**Table of maximum shift of a host atom and density of states near the Fermi level for carbon vacancies in crystals that contain carbon**

This table holds the maximum shift of a host atom and density of states near the Fermi level that I calculated for 7 carbon vacancies in crystals that contain carbon. The calculations were done with PBEsol in VASP.

```
crystal    crystal structure                                                                defect  max. shift of a host atom (Å)  DOS within 0.4 eV of the Fermi level (states/eV per atom)
Si9SnC2                   Cm                            C vacancy (next to 4 Si), cell of 35 atoms                          1.397                                                      0.164
Si4GeC                  P3m1                                           C vacancy, cell of 23 atoms                          1.319                                                      0.190
WSiC2                   P3m1                             C vacancy (next to 4 W), cell of 31 atoms                          0.302                                                      0.298
Hf2Ti2CN3                R3m                                           C vacancy, cell of 31 atoms                          0.108                                                      0.355
ZrNbCN                P4/mmm  C vacancy, +3.6% biaxial strain in the (001) plane, cell of 31 atoms                          0.186                                                      0.376
Ti8C5                   R-3m                             C vacancy (site 2 of 3), cell of 25 atoms                          0.053                                                      0.505
Nb2C                    Pnma                                           C vacancy, cell of 23 atoms                          0.068                                                      0.600
```

On the whole, a larger maximum shift of a host atom goes with a lower density of states near the Fermi level in this table. An exception is the C vacancy in ZrNbCN: its maximum shift of a host atom (0.186 Å) is larger than that of the C vacancy in Hf2Ti2CN3 (0.108 Å), yet its density of states near the Fermi level (0.376 states/eV per atom) is higher than that of the C vacancy in Hf2Ti2CN3 (0.355 states/eV per atom). I find the largest maximum shift of a host atom for the C vacancy in Si9SnC2 (1.397 Å) and the smallest for the C vacancy in Ti8C5 (0.053 Å). For the 3 crystals that contain silicon, the maximum shift of a host atom averages 1.006 Å. For all other crystals in the table it averages 0.104 Å.